Films with (110) faces: density of states near the Fermi level, mean nearest-neighbour distance, surface energy and work function

For 6 films with (110) faces, we compute the density of states near the Fermi level, mean nearest-neighbour distance, surface energy and work function with revPBE, using SIESTA, and collect the results in the table below.

| crystal | crystal structure | film | DOS within 0.2 eV of the Fermi level (states/eV per atom) | mean nearest-neighbour distance (Å) | surface energy (J/m²) | work function (eV) |
|---|---|---|---|---|---|---|
| PdSn4(110) | Ccce | 8.6 Å | 0.453 | 2.78 | 0.454 | 3.9 |
| TiN(110) | rock salt | 10.4 Å | 0.482 | 2.07 | 2.614 | 2.6 |
| LaMgAlAu(110) | F-43m | 12.7 Å | 0.557 | 3.01 | 0.821 | 3.0 |
| TiZn2Ni2Au(110) | P4mm | 8.4 Å | 0.714 | 2.52 | 1.570 | 3.9 |
| AlNi(110) | CsCl type | 4.1 Å | 0.744 | 2.50 | 1.725 | 4.5 |
| W(110) | bcc | 6.8 Å | 0.884 | 2.72 | 3.407 | 4.5 |

The surface energy and the density of states near the Fermi level mostly rise together: a higher surface energy usually comes with a higher density of states near the Fermi level. The trend breaks for TiN(110) and TiZn2Ni2Au(110). Although the surface energy of TiN(110) is higher (2.614 J/m², compared with 1.570 J/m² for TiZn2Ni2Au(110)), the density of states near the Fermi level of TiN(110) is lower (0.482 states/eV per atom, compared with 0.714 states/eV per atom).